### Table of transverse speed of sound, Poisson's ratio, minimum optical phonon frequency and shear modulus for crystals that contain copper

Listed below are the transverse speed of sound, Poisson's ratio, minimum optical phonon frequency and shear modulus of 13 crystals that contain copper. All values were calculated with PBEsol using the unnamed plane-wave code.

| crystal | structure | transverse speed of sound (km/s) | Poisson's ratio | min. optical phonon at Γ (cm⁻¹) | shear modulus (GPa) |
|---|---|---|---|---|---|
| AlCuRh | half-Heusler | 0.947 | 0.48 | 198.52 | 6.5 |
| Cu2HIO | Pnma | 1.493 | 0.34 | −43.98 | 11.7 |
| ThNaCuS3 | Cmcm | 1.863 | 0.29 | 43.66 | 18.2 |
| AlCuTe2 | I-42d | 2.189 | 0.31 | 57.20 | 25.6 |
| Al2CuAsTe2 | I-4m2 | 2.435 | 0.30 | 53.86 | 28.9 |
| Al2CuPSe2 | I-4m2 | 2.860 | 0.31 | 64.09 | 33.0 |
| Ga2CuPS2 | I-4m2 | 3.083 | 0.29 | 77.35 | 41.5 |
| Al3NiCuRh | Amm2 | 2.966 | 0.33 | 111.28 | 57.3 |
| ZnGaCuIr | I-4m2 | 2.188 | 0.36 | 90.95 | 59.1 |
| Ta2AlCu | P4/mmm | 2.417 | 0.33 | 93.30 | 71.0 |
| V3Cu2 | I4/mmm | 3.116 | 0.33 | 152.00 | 73.2 |
| HfCuN2 | I4_1/amd | 2.909 | 0.31 | 85.82 | 84.4 |
| AlCu2W | P4/mmm | 2.842 | 0.30 | 131.55 | 87.2 |

A shear modulus of 87.2 GPa is calculated for AlCu2W, the highest value in the table. The lowest, 6.5 GPa, belongs to AlCuRh. Where the transverse speed of sound is higher, the shear modulus is usually higher too. This does not hold for Ga2CuPS2 and AlCu2W. The transverse speed of sound of Ga2CuPS2 is higher, 3.083 km/s against 2.842 km/s, while its shear modulus is lower, 41.5 GPa against 87.2 GPa. A further exception is found for Al2CuAsTe2 and ZnGaCuIr: the transverse speed of sound of Al2CuAsTe2 is higher (2.435 km/s against 2.188 km/s), yet its shear modulus is lower than that of ZnGaCuIr (28.9 GPa against 59.1 GPa). A similar transverse speed of sound does not imply a similar shear modulus: AlCuTe2 and ZnGaCuIr have 2.189 km/s and 2.188 km/s but 25.6 GPa and 59.1 GPa. Imaginary phonon frequencies are listed as negative values. Where one occurs, the structure is not stable in the form given.